For 10 crystals that contain antimony, the following table gives the band gap and effective electron mass. These values come from calculations with PBE, carried out in PySCF. Before these calculations, the crystal structures had been relaxed with a different method, namely PBEsol.

| crystal | structure | band gap (eV) | electron mass (mₑ) |
|---|---|---|---|
| Al6Sb3As2P | Cm | 0.436 | 0.125 |
| IrSbTe | Pca2_1 | 0.489 | 0.520 |
| Al3SbAsP | P3m1 | 0.556 | 0.341 |
| AlBSbP | P3m1 | 0.707 | 0.260 |
| B2SbAs | R3m | 0.714 | 0.298 |
| Li3Sb | Fm-3m | 0.742 | 0.361 |
| Al2SbAs | P-4m2 | 0.831 | 0.152 |
| Al6Sb5As | P31m | 0.941 | 0.133 |
| TaSbO4 | Cmmm | 1.007 | 0.438 |
| Al6SbAs2P3 | C2 | 1.010 | 0.280 |

The two ends of the table in band gap are Al6SbAs2P3, with 1.010 eV, and Al6Sb3As2P, with 0.436 eV, the former having the largest band gap and the latter the smallest band gap. In this table, the band gap and the effective electron mass show no clear relation to each other.